Listed here are 12 crystals that contain oxygen together with their formation energy, minimum optical phonon frequency, volume per atom and band gap. The values come from PBEsol calculations run in the unnamed plane-wave code.

```
crystal	formation energy (eV/atom)	min. optical phonon at Γ (cm⁻¹)	volume per atom (Å³)	band gap (eV)
Ca2In2O5 (I4/mmm)	-1.7487	-287.76	14.818	0.0
ZrTiPb2O6 (P4/mcc)	-2.4266	-269.36	13.000	2.1
Mg2ScTaO6 (P4/mmm)	-2.5560	-258.39	12.428	1.1
W3MoO12 (Pmm2)	-2.1382	-222.42	13.901	0.3
Ba2LaTaO6 (Fm-3m)	-3.1375	-152.23	16.156	3.5
KBi4IO6 (P6/mmm)	-1.1388	-66.33	25.350	2.0
SiO2 (P6_222)	-2.8448	-64.29	13.804	5.5
Sr2ZrTaO6 (I4/m)	-3.1594	-49.04	13.316	0.0
Sr2ZrRuO6 (I4/m)	-2.6358	-40.04	12.782	0.0
Ba2BiSbO6 (R-3)	-2.1136	19.60	15.552	1.9
Sr2Ca2Sb2O (Imm2)	-1.6335	63.28	27.475	0.8
AlIn3O6 (R3)	-1.9539	132.22	11.543	1.7
```

Of all entries, Ca2In2O5 shows the lowest minimum optical phonon frequency, -287.76 cm⁻¹, while AlIn3O6 shows the highest, 132.22 cm⁻¹. Across these entries, the minimum optical phonon frequency and the formation energy vary without an evident pattern between them. Of the crystals listed, 3 contain strontium. Their mean minimum optical phonon frequency is -8.60 cm⁻¹, compared with -129.88 cm⁻¹ for the others. Imaginary phonon frequencies are given here as negative values. A structure with one or more of them is not stable in this form.